Below are LDA results for 6 crystals of space group Cmmm. The calculations were run in SIESTA 5.4.2 and give the density of states near the Fermi level, net spin moment per atom and degree of spin polarisation near the Fermi level of each crystal. The geometries used here come from an earlier relaxation with PBE.

| crystal | DOS within 0.2 eV of the Fermi level (states/eV per atom) | net moment per atom (μB) | degree of spin polarisation (%) |
|---|---|---|---|
| Fe7Pd | 0.942 | 2.150 | 5 |
| CoNi2Ru | 1.544 | 0.715 | 34 |
| Fe4Co3Pt | 1.110 | 2.115 | 72 |
| Fe4Co3Ni | 1.102 | 2.107 | 72 |
| Fe4Co3Pd | 1.096 | 2.105 | 73 |
| CoNi2Pd | 1.468 | 0.848 | 78 |

Of all crystals listed, CoNi2Ru has the highest density of states near the Fermi level (1.544 states/eV per atom). Fe7Pd has the lowest density of states near the Fermi level (0.942 states/eV per atom). There is an inverse tendency between net spin moment per atom and density of states near the Fermi level. Crystals with a larger net spin moment per atom mostly show a lower density of states near the Fermi level. Fe4Co3Pt and Fe4Co3Pd run against this trend. Fe4Co3Pt has the larger net spin moment per atom (2.115 μB against 2.105 μB). Yet its density of states near the Fermi level is higher, at 1.110 states/eV per atom against 1.096 states/eV per atom. For Fe4Co3Ni 1.102 states/eV per atom, Fe4Co3Pd 1.096 states/eV per atom, Fe4Co3Pt 1.110 states/eV per atom, the density of states near the Fermi level is not monotonic. The only change along the series is one element descending its group. 3 crystals in the table contain nickel. Their mean density of states near the Fermi level is 1.371 states/eV per atom. The remaining crystals average 1.049 states/eV per atom.